Calculations with MACE-MPA-0+D3(BJ) in MACE were carried out for 8 crystals that contain cadmium. The table gives the resulting volume per atom and formation energy. Unlike the other columns, the mean atomic mass is not obtained from the calculations but from the composition.

```
crystal,volume per atom (Å³),mean atomic mass (u),formation energy (eV/atom)
CdAg2SiTe4 (I-42m),31.05,108.33,-0.0942
Cd4Hg2SeS5 (P3m1),26.16,90.84,-0.5001
GaInCdSe4 (I-4),27.04,87.55,-0.6059
MgCd3O4 (P-43m),15.29,53.19,-1.5592
CdGe2SnO7 (C2),13.13,44.40,-1.7801
La2CdSnO6 (P2_1/c),14.32,60.49,-2.6599
HfCdO3 (R32),13.25,67.78,-2.6949
Sc4ZnCdO8 (F-43m),12.51,34.69,-3.0720
```

Of the crystals in the table, CdAg2SiTe4 has the largest volume per atom (31.05 Å³) and Sc4ZnCdO8 the smallest (12.51 Å³). A higher formation energy generally goes together with a larger volume per atom in this table. Cd4Hg2SeS5 and GaInCdSe4 run against this tendency. Cd4Hg2SeS5 has the higher formation energy of the two (-0.5001 eV/atom against -0.6059 eV/atom), yet its volume per atom is smaller (26.16 Å³ against 27.04 Å³). Of the crystals in the table, 5 contain oxygen. Their mean volume per atom is 13.70 Å³, while that of the other crystals is 28.08 Å³.

These results do not indicate whether every crystal listed can be prepared, and some are purely hypothetical.